The table lists distance to the site's neighbours and change in volume per atom for 12 point defects in crystals that contain zinc. All values were obtained from r2SCAN calculations in the unnamed plane-wave code.

<table>
<tr><th>crystal</th><th>crystal structure</th><th>defect</th><th>mean distance to neighbours (Å)</th><th>change in volume (%)</th></tr>
<tr><td>Zn3Be2Te3Se2</td><td>R3m</td><td>Bi-doped, cell of 30 atoms</td><td>2.62</td><td>0.180</td></tr>
<tr><td>ZnSnP2</td><td>I-42d</td><td>10% Te</td><td>2.81</td><td>2.636</td></tr>
<tr><td>ZnHgS2</td><td>P6_3mc</td><td>Se-doped, cell of 32 atoms</td><td>2.51</td><td>0.930</td></tr>
<tr><td>ZnCdO2</td><td>P3m1</td><td>Al-doped, cell of 48 atoms</td><td>1.79</td><td>-1.647</td></tr>
<tr><td>MnZn4Se5</td><td>R3m</td><td>Ga-doped, cell of 30 atoms</td><td>2.55</td><td>1.052</td></tr>
<tr><td>MgZnO2</td><td>Cm</td><td>Cu-doped, cell of 32 atoms</td><td>1.98</td><td>-0.171</td></tr>
<tr><td>ZnS</td><td>P6_3mc</td><td>Mo-doped, cell of 48 atoms</td><td>2.35</td><td>0.357</td></tr>
<tr><td>ZnCd2Hg3Te3S3</td><td>Cm</td><td>Cl-doped, cell of 36 atoms</td><td>2.30</td><td>2.471</td></tr>
<tr><td>ZnSiN2</td><td>I-42d</td><td>Cu-doped, cell of 40 atoms</td><td>2.03</td><td>-0.161</td></tr>
<tr><td>ZnGa2O4</td><td>spinel</td><td>Ni-doped, cell of 28 atoms</td><td>1.96</td><td>-0.086</td></tr>
<tr><td>ZnGeP2</td><td>I-42d</td><td>Se-doped, cell of 32 atoms</td><td>2.51</td><td>1.454</td></tr>
<tr><td>TiZnIr2</td><td>Heusler</td><td>25% W</td><td>2.64</td><td>1.319</td></tr>
</table>

The data show a tendency for change in volume per atom to be larger where distance to the site's neighbours is larger. Compared with Cl-doped ZnCd2Hg3Te3S3, Bi-doped Zn3Be2Te3Se2 has a larger distance to the site's neighbours (2.62 Å versus 2.30 Å) and yet a smaller change in volume per atom (0.180 % versus 2.471 %).